Calculated transverse speed of sound, Young's modulus and bulk modulus of crystals that contain magnesium

We calculated the transverse speed of sound, Young's modulus and bulk modulus of 11 crystals that contain magnesium using SevenNet-l3i5 as implemented in SevenNet, and the results are collected in the following table.

| crystal | transverse speed of sound (km/s) | Young's modulus (GPa) | bulk modulus (GPa) |
|---|---|---|---|
| MgTe (wurtzite) | 1.724 | 29 | 31 |
| MgCd3Se2S2 (R3m) | 1.895 | 43 | 48 |
| Mg2Zn4CdSnO8 (P1) | 1.993 | 57 | 101 |
| MgZnCd2O4 (Amm2) | 2.301 | 79 | 107 |
| MgSiAs2 (Pna2_1) | 2.376 | 53 | 58 |
| Mg4TeSeS2 (Cm) | 2.420 | 45 | 44 |
| MgAgF3 (cubic perovskite) | 2.705 | 94 | 77 |
| Mg6CdHgF16 (C2/m) | 2.906 | 92 | 80 |
| Mg2Si2GeO8 (C2/m) | 4.403 | 172 | 107 |
| MgTiO3 (cubic perovskite) | 4.853 | 216 | 185 |
| MgAl2O4 (spinel) | 5.226 | 242 | 182 |

Across the table, the Young's modulus generally follows the bulk modulus: where the bulk modulus is higher, the Young's modulus is usually higher too. This trend does not hold for every pair, however. Of Mg2Zn4CdSnO8 and MgAgF3, Mg2Zn4CdSnO8 has the higher bulk modulus (101 GPa against 77 GPa), yet its Young's modulus (57 GPa) is lower than that of MgAgF3 (94 GPa).

Averaged over the 5 crystals that contain oxygen, the bulk modulus is 136 GPa, compared with 56 GPa for the others. The bulk modulus ranges from 31 GPa for MgTe to 185 GPa for MgTiO3.